Crystals that contain oxygen and their density, transverse speed of sound and Young's modulus

This table presents the density, transverse speed of sound and Young's modulus of 15 crystals that contain oxygen. The values were computed with MACE-MPA-0 using MACE 0.3.16. The mean atomic mass is obtained from the formula, not from the computational results.

| crystal | mean atomic mass (u) | density (g/cm³) | transverse speed of sound (km/s) | Young's modulus (GPa) |
|---|---|---|---|---|
| ScTaO4 (Pbcn) | 48 | 6.794 | 3.91 | 265 |
| Cs4SnO4 (C2/c) | 79 | 4.816 | 1.28 | 21 |
| ScAlO3 (R3m) | 24 | 3.754 | 5.07 | 248 |
| Hf2ZnHgO6 (R3) | 72 | 9.187 | 1.78 | 79 |
| Hf4Cu3SnO12 (Im-3) | 61 | 8.479 | 3.21 | 228 |
| In2Cu2O5 (P6_3/mmc) | 49 | 6.122 | 2.04 | 71 |
| Sr3Ru2Br2O5 (I4/mmm) | 59 | 5.516 | 2.10 | 65 |
| Hf4ZnCdO10 (Amm2) | 66 | 7.630 | 2.53 | 131 |
| Mg4SiGeO8 (I-4) | 23 | 3.180 | 3.62 | 109 |
| LuTaO4 (Pc) | 70 | 9.433 | 2.59 | 166 |
| Au2PbO4 (I4_1/a) | 95 | 10.806 | 1.74 | 84 |
| Sc2B2S5O (C2) | 29 | 2.779 | 3.15 | 73 |
| HfNbO4 (P4/mmm) | 56 | 8.615 | 3.28 | 250 |
| Mg4HfSnO8 (C2/m) | 37 | 5.159 | 3.63 | 175 |
| Na2MgSiO4 (C222_1) | 20 | 2.512 | 3.59 | 84 |

As a rule, those crystals whose transverse speed of sound is higher have a mean atomic mass that is lower. Not every pair follows the trend. ScTaO4, whose transverse speed of sound is higher than that of Na2MgSiO4 (3.91 km/s versus 3.59 km/s), has a mean atomic mass of 48 u, which is higher than the 20 u found for Na2MgSiO4.

A further counterexample is provided by Hf4Cu3SnO12 and In2Cu2O5. Although the transverse speed of sound of Hf4Cu3SnO12 is higher (3.21 km/s against 2.04 km/s), its mean atomic mass is higher, at 61 u as opposed to 49 u for In2Cu2O5. The extremes of the transverse speed of sound in this set are ScAlO3, at 5.07 km/s, and Cs4SnO4, at 1.28 km/s, the former being the highest and the latter the lowest.